Table of formation energy and density of states near the Fermi level for crystals of space group Ima2

For 8 crystals of space group Ima2, the formation energy and density of states near the Fermi level were calculated with PBEsol, using SIESTA, and are given below. The mean atomic mass was taken from the formula and was not calculated.

```
crystal  mean atomic mass (u)  formation energy (eV/atom)  DOS within 0.2 eV of the Fermi level (states/eV per atom)
FePdB                   57.69                     -0.1383                                                        0.6
FeCoB                   41.86                     -0.3780                                                        0.7
TiCoMo                  67.58                     -0.1847                                                        1.0
MnFeB                   40.53                     -0.4143                                                        1.1
MgSnAs2                 73.21                     -0.1245                                                        0.4
MgSnSb2                 96.63                     -0.0826                                                        0.5
CoPtB                   88.27                     -0.1520                                                        0.9
FeNiB                   41.78                     -0.3264                                                        0.8
```

- Crystals with a higher density of states near the Fermi level mostly had a lower formation energy.
- TiCoMo and FeCoB went against this. With a density of states near the Fermi level of 1.0 states/eV per atom, TiCoMo exceeded FeCoB, at 0.7 states/eV per atom, yet the formation energy of TiCoMo was -0.1847 eV/atom and thus higher than the -0.3780 eV/atom of FeCoB.
- The density of states near the Fermi level ranged from 0.4 states/eV per atom for MgSnAs2 to 1.1 states/eV per atom for MnFeB.